**Volume per atom and band gap across crystals that contain gallium, as calculated**

The table below lists the volume per atom and band gap of 11 crystals that contain gallium, all calculated with PBEsol in the unnamed code.

```
crystal,structure,volume per atom (Å³),band gap (eV)
LaYGa2O6,R32,11.32,3.86
Al2GaN3,Cmc2_1,10.77,3.29
LuAl2GaO6,Cm,10.83,3.14
ScGa2N3,Cmc2_1,12.22,3.04
YGa4N5,C2/m,10.48,1.50
Ga3InN4,C2/m,10.35,0.77
AlGa2As3,P3m1,22.71,0.73
GaPb2SbO6,P4/mmm,12.51,0.70
Ga2InN3,P3m1,12.71,0.44
NaMgGa8,C2/m,19.32,0.00
Ga10Sb7As2P,Pm,26.46,0.00
```

As a rule, though not without exceptions, the band gap is smaller where the volume per atom is larger. The rule does not hold for every pair. LaYGa2O6 has a larger volume per atom than Ga3InN4 (11.32 Å³ against 10.35 Å³), yet a larger band gap (3.86 eV against 0.77 eV). Comparing LuAl2GaO6 with YGa4N5 gives one more exception. The larger volume per atom belongs to LuAl2GaO6, at 10.83 Å³ against 10.48 Å³, but its band gap of 3.14 eV is still larger than the 1.50 eV of YGa4N5. Averaged over the 5 crystals that contain nitrogen, the volume per atom comes to 11.31 Å³. For the others it is 17.19 Å³.